We ran RPBE calculations in GPAW for 8 crystals of three elements and report their effective hole mass and effective electron mass in the following table. All structures were first relaxed with PBEsol and then used as they were. Unlike the other columns, the mean atomic mass is simply worked out from the formula.

```
crystal,structure,hole mass (mₑ),electron mass (mₑ),mean atomic mass (u)
TiPb3O6,P4/mmm,0.57,0.23,77
AlInAs2,R3m,0.13,0.06,73
GeSeS,C2,0.59,0.66,61
Rb4HCl3,Imma,2.79,0.84,56
Nb2PbO6,R3,2.05,4.20,54
ScGaP2,P3m1,0.34,0.82,44
ZnCo5O8,F-43m,0.85,0.52,35
BPC2,P222_1,0.29,0.39,16
```

The effective electron mass ranges from 0.06 mₑ for AlInAs2 to 4.20 mₑ for Nb2PbO6. In most cases, the crystal with the larger effective hole mass also has the larger effective electron mass. Compare ZnCo5O8 and ScGaP2: ZnCo5O8 has a larger effective hole mass, 0.85 mₑ against 0.34 mₑ, and still its effective electron mass of 0.52 mₑ is smaller than the 0.82 mₑ of ScGaP2.